This brief covers 11 crystals that contain hafnium. For each, it gives mean nearest-neighbour distance, bulk modulus and transverse speed of sound. The values come from SevenNet-0+D3(BJ) calculations run in SevenNet.

```
crystal               mean nearest-neighbour distance (Å)  bulk modulus (GPa)  transverse speed of sound (km/s)
Y4HfGe3O14 (R-3m)                                    2.00              190.30                             3.816
Zr2HfSiO8 (C2/m)                                     1.92              204.96                             3.781
HfSiSn2O8 (C2/m)                                     1.91              207.90                             3.724
Hf4SiGeSn2O16 (Pmmm)                                 1.95              210.57                             3.476
NaHf2BiO6 (P4/mmm)                                   2.20              168.51                             2.922
HfTiPb2O6 (Amm2)                                     2.03              122.83                             2.084
Zr2HfSiO8 (Immm)                                     1.92              205.00                             3.646
Ca2HfSnO6 (C2/m)                                     2.12              155.75                             3.511
Hf2TiSnO8 (Immm)                                     2.02              199.00                             3.423
HfCdO3 (R3c)                                         2.09              170.48                             2.827
Mg4Hf2SiSnN8 (P1)                                    1.96              142.99                             3.164
```

Sorting by mean nearest-neighbour distance roughly reverses the order by bulk modulus. The crystals with a larger mean nearest-neighbour distance mostly show a lower bulk modulus. Compare NaHf2BiO6 with HfTiPb2O6. The mean nearest-neighbour distance of NaHf2BiO6 is larger, at 2.20 Å against 2.03 Å. The bulk modulus of NaHf2BiO6 is higher, at 168.51 GPa against 122.83 GPa. This breaks the trend. A mean bulk modulus of 194.28 GPa holds for the 5 crystals that contain silicon. The remaining ones average 167.81 GPa.